**Calculated formation energies of crystals of three elements**

For 10 crystals of three elements, the table reports the formation energies as calculated with PBEsol in VASP. The mean atomic mass does not come from the calculations. It follows from the formula.

```
crystal           formation energy (eV/atom)  mean atomic mass (u)
Ti2NbN3 (Cmmm)                         -1.71                  38.4
Ca4TeSe3 (Cm)                          -1.62                  65.6
NbSe2F (Amm2)                          -1.10                  67.5
FeMoP (Pnma)                           -0.73                  60.9
ZrV3Si8 (Cm)                           -0.43                  39.1
In2AsP (F-43m)                         -0.19                  83.9
ScCrGe2 (Cmcm)                         -0.19                  60.6
In3Ag12Au (Pmmm)                       -0.06                 114.7
TaGe2B (R3m)                            0.14                  84.3
In5Cu6Ag (P3m1)                         0.20                  88.6
```

A higher formation energy generally goes along with a higher mean atomic mass in this table, although the trend is not strict. Against the trend, the mean atomic mass of ZrV3Si8 is lower than that of Ca4TeSe3, 39.1 u against 65.6 u, although its formation energy is higher, -0.43 eV/atom against -1.62 eV/atom. ScCrGe2 and NbSe2F also break the tendency. The formation energy of ScCrGe2 is higher (-0.19 eV/atom against -1.10 eV/atom), but its mean atomic mass is lower, at 60.6 u against 67.5 u. Of all entries, In5Cu6Ag has the highest formation energy (0.20 eV/atom) and Ti2NbN3 the lowest formation energy (-1.71 eV/atom). A mean formation energy of -0.02 eV/atom holds for the 3 crystals that contain indium, against -0.81 eV/atom for the rest.